Using PW91 in SIESTA 5.4.2, the mean nearest-neighbour distance and band gap were calculated for 8 single layers, and the results are tabulated below.

| crystal | mean nearest-neighbour distance (Å) | band gap (eV) |
|---|---|---|
| YI3 | 3.0375 | 2.99 |
| GaSbTeSe2 | 2.7820 | 0.23 |
| ZrSeS | 2.6230 | 0.74 |
| CrBr3 | 2.5297 | 1.51 |
| ZrTiTaS6 | 2.4810 | 0.00 |
| ZrVS4 | 2.4356 | 0.00 |
| HfVS4 | 2.4265 | 0.00 |
| C | 1.4416 | 0.00 |

As a tendency, a larger mean nearest-neighbour distance goes with a larger band gap. Compare GaSbTeSe2 with CrBr3: the mean nearest-neighbour distance is 2.7820 Å against 2.5297 Å, so larger for GaSbTeSe2, while the band gap of GaSbTeSe2 is smaller, 0.23 eV against 1.51 eV. Splitting the table, the 4 crystals that contain sulfur give a mean band gap of 0.18 eV, and the rest give 1.18 eV. CrBr3 and ZrTiTaS6 have nearly the same mean nearest-neighbour distance (2.5297 Å and 2.4810 Å) but clearly different band gap: 1.51 eV against 0.00 eV.